### How crystals that contain beryllium compare in band gap and density

VASP 6.6.1 calculations at the PBE level supplied the band gap and density of the 16 crystals that contain beryllium collected here. The mean atomic mass is not a calculated result. It follows directly from the chemical formula.

```
crystal           structure  band gap (eV)  density (g/cm³)  mean atomic mass (u)
Mg2BeSeS2              P3m1            2.5             2.61                    33
Be12Fe               I4/mmm            0.0             2.61                    13
TiBe3                  Immm            0.0             2.94                    19
Be2Ge          antifluorite            0.0             3.85                    30
LiBeSb             P6_3/mmc            0.9             3.88                    46
Mg2ZnBeTe4              R3m            1.7             4.36                    79
Be3InAs2P             P-6m2            0.0             4.41                    46
ZnBeSe2                P3m1            2.1             4.71                    58
ZnBeSe2               I-42d            2.4             4.76                    58
Zn2BeCdTe2Se2          Cmm2            1.1             5.27                    83
BeAg4O6                R-3m            0.0             5.48                    49
BeAgP                P4/nmm            0.0             5.59                    49
LaBeSbO              P4/nmm            0.5             5.93                    71
BeHg2SeS2              P3m1            0.0             6.50                    92
BePb4Se4S              I4mm            0.5             7.05                   119
Be4InAu3                 R3            0.0            11.17                    93
```

As a rule, though not without exceptions, the mean atomic mass is higher where the density is higher. One pair that goes against it is BeAg4O6 and Mg2ZnBeTe4. Although BeAg4O6 has the higher density, 5.48 g/cm³ compared with 4.36 g/cm³, its mean atomic mass of 49 u is lower than the 79 u of Mg2ZnBeTe4. Mg2ZnBeTe4 is the less dense of the two even though its atoms are heavier. The reason is that they take up more room, 30.152 Å³ per atom against 14.765 Å³ for BeAg4O6. Density is mean atomic mass divided by volume per atom, so the larger volume outweighs the greater mass.